Point defects in crystals that contain oxygen: computed defect formation energy, gap between filled and empty levels and maximum atomic spin moment

Using the unnamed code with r2SCAN+D3(BJ), the defect formation energy, gap between filled and empty levels and maximum atomic spin moment were calculated for 8 point defects in crystals that contain oxygen, and the table below gives the values.

| crystal | crystal structure | defect | defect formation energy (eV) | gap between filled and empty levels (eV) | max. spin moment of an atom (μB) |
|---|---|---|---|---|---|
| Bi2SeO5 | Aem2 | Bi vacancy (site 2 of 3), cell of 31 atoms | 6.6 | 1.036 | 0.638 |
| AgCNO | Cmcm | N vacancy, cell of 31 atoms | −0.8 | 0.085 | 0.143 |
| ScAlGa2O6 | R3 | Al vacancy, cell of 39 atoms | 12.9 | 0.627 | 0.490 |
| RbBe2BO3F2 | R32 | B vacancy, cell of 35 atoms | 12.2 | 0.000 | 0.698 |
| K3NbO8 | I-42m | K vacancy (12-fold site), cell of 23 atoms | 4.8 | 0.000 | 0.093 |
| LiTaO3 | R3c | Li-on-Ta antisite, cell of 40 atoms | 13.5 | 0.000 | 0.884 |
| Ba2LaTaO6 | R-3 | Ba vacancy, cell of 29 atoms | 9.5 | 0.000 | 0.268 |
| Mg2SiO4 | spinel | Si vacancy, cell of 55 atoms | 17.0 | 0.546 | 0.724 |

The defect formation energy spans from −0.8 eV for the N vacancy in AgCNO up to 17.0 eV for the Si vacancy in Mg2SiO4. A tendency can be seen for the defect formation energy to be higher in crystals whose maximum atomic spin moment is larger. Against this trend, the Bi vacancy in Bi2SeO5 has a larger maximum atomic spin moment than the Al vacancy in ScAlGa2O6 (0.638 μB and 0.490 μB), but a defect formation energy that is lower, 6.6 eV as opposed to 12.9 eV.

In what follows, defects are neutral, and each energy assumes that atoms are exchanged with the pure elements.